The following table holds calculated minimum direct gap and effective hole mass for 13 crystals of space group R3m. We run all calculations with r2SCAN in the unnamed plane-wave code. The crystal structures used here are relaxed beforehand with PBEsol.

\begin{tabular}{lrr}
\hline
crystal & minimum direct gap (eV) & hole mass (mₑ) \\
\hline
In5As3P2 & 0.442 & 0.09 \\
AlGa2In2As5 & 0.542 & 0.11 \\
AlGa4As5 & 1.153 & 0.15 \\
Ga5AsP4 & 1.722 & 0.23 \\
AlGa4P5 & 2.204 & 0.25 \\
MgZn4Se4S & 2.060 & 0.37 \\
Cu4PbP10 & 1.065 & 0.39 \\
Sc2GaIn2N5 & 1.925 & 0.47 \\
AlGa4N5 & 2.515 & 0.48 \\
Zn4CdS5 & 2.175 & 0.56 \\
MgZn4O5 & 1.451 & 0.71 \\
Mg5Se2S3 & 3.451 & 0.80 \\
Ca2ClF3 & 6.713 & 1.95 \\
\hline
\end{tabular}

- The effective hole mass ranges from 0.09 mₑ for In5As3P2 to 1.95 mₑ for Ca2ClF3.
- As a rule, where the minimum direct gap is larger, the effective hole mass is larger too.
- Compare AlGa4P5 with MgZn4O5: AlGa4P5 has the larger minimum direct gap, 2.204 eV against 1.451 eV, while its effective hole mass of 0.25 mₑ is smaller than the 0.71 mₑ of MgZn4O5.
- The series AlGa4N5 0.48 mₑ, AlGa4P5 0.25 mₑ, AlGa4As5 0.15 mₑ replaces one element by the next one down its group, and the effective hole mass drops each time.
- The 4 crystals that contain arsenic have a mean effective hole mass of 0.14 mₑ, the others one of 0.66 mₑ.